**Band gaps for a set of crystals of three elements**

Using PySCF with RPBE, the band gaps were calculated for 11 crystals of three elements, and the table below gives the values. Structural relaxation had already been done with PBE, and the calculations use those structures. As for the mean atomic mass, it follows from the formula rather than from the calculations.

```
crystal          structure  mean atomic mass (u)  band gap (eV)
HfGeO4               P-4m2                 52.52           0.89
ZrHfO4               P-4m2                 55.62           4.27
BaSc2Si2              P4mm                 56.68           0.65
PbZrO3    cubic perovskite                 69.28           2.21
HfSn3C4              P-43m                 72.83           2.04
BaAsP               P6/mmm                 81.08           0.00
LaIrSi3               I4mm                 83.08           0.00
WSiGe                 I4mm                 94.85           0.00
CdHg5S6                 Pm                108.98           0.00
Pb4SeS3             I4/mmm                125.49           0.46
TaNbSb2               Imm2                129.34           0.00
```

The 3 crystals that contain oxygen have a mean band gap of 2.46 eV, the others one of 0.39 eV. In most cases, a crystal with a larger band gap has a lower mean atomic mass. Pb4SeS3 and BaAsP run against this tendency: the band gap of Pb4SeS3 is larger (0.46 eV against 0.00 eV), yet its mean atomic mass is higher (125.49 u against 81.08 u).